## Computed mean nearest-neighbour distance and density of states near the Fermi level in sheets that contain tellurium

For 8 sheets that contain tellurium, the mean nearest-neighbour distance and density of states near the Fermi level were calculated with PBE in Quantum ESPRESSO 7.5, and the results are collected in the table.

| crystal | mean nearest-neighbour distance (Å) | DOS within 0.2 eV of the Fermi level (states/eV per atom) |
|---|---|---|
| ZrMoTe2Se2 | 2.67 | 0.641 |
| FeBiSbTe4 | 2.94 | 0.574 |
| ScSbTe2Se2 | 2.78 | 0.365 |
| Zr2HfSnTe8 | 2.91 | 0.331 |
| GePbTeC | 2.29 | 0.226 |
| CrBi2Te2S2 | 2.80 | 0.558 |
| Ga2GeTe4 | 2.80 | 0.252 |
| HfMoTe2Se2 | 2.67 | 0.662 |

Knowing the mean nearest-neighbour distance of a crystal in this table says little about its density of states near the Fermi level. For ScSbTe2Se2 the mean nearest-neighbour distance is 2.78 Å and for CrBi2Te2S2 it is 2.80 Å, almost the same. Their density of states near the Fermi level, at 0.365 states/eV per atom and 0.558 states/eV per atom, is clearly different.